This table gives calculated values of the volume per atom, formation energy and Young's modulus for 16 crystals of space group Imma. The calculations used MACE-MPA-0 as implemented in MACE.

\begin{tabular}{lrrr}
\hline
crystal & volume per atom (Å³) & formation energy (eV/atom) & Young's modulus (GPa) \\
\hline
LaMnFe & 17.806 & 0.1258 & 48.1 \\
YNiCu & 16.235 & -0.2766 & 88.1 \\
WSnS4 & 22.194 & -0.4096 & 57.0 \\
ScHfAlGa & 18.641 & -0.4235 & 142.6 \\
MoSnS4 & 22.154 & -0.4306 & 54.1 \\
AlCuPt & 13.678 & -0.4316 & 147.1 \\
Pb2SeS & 28.768 & -0.5553 & 58.6 \\
VSnS4 & 21.608 & -0.5595 & 59.8 \\
TaNbC2 & 11.316 & -0.5925 & 503.9 \\
YScIn2N4 & 13.050 & -0.7541 & 247.2 \\
SnSO & 19.069 & -0.9217 & 69.8 \\
CaRuO3 & 11.817 & -1.9368 & 124.5 \\
MgZnGeO4 & 10.981 & -2.0349 & 166.2 \\
AlInCdO4 & 12.535 & -2.0600 & 148.9 \\
ScAlO3 & 9.736 & -3.3426 & 228.9 \\
La2HfTiO7 & 13.704 & -3.6138 & 220.9 \\
\hline
\end{tabular}

Crystals with a higher formation energy tend to have a lower Young's modulus. The trend does not hold everywhere. Compared with AlInCdO4, TaNbC2 has a higher formation energy (-0.5925 eV/atom against -2.0600 eV/atom), but its Young's modulus is higher (503.9 GPa against 148.9 GPa). Of the crystals in the table, LaMnFe has the highest formation energy at 0.1258 eV/atom, and La2HfTiO7 has the lowest, at -3.6138 eV/atom.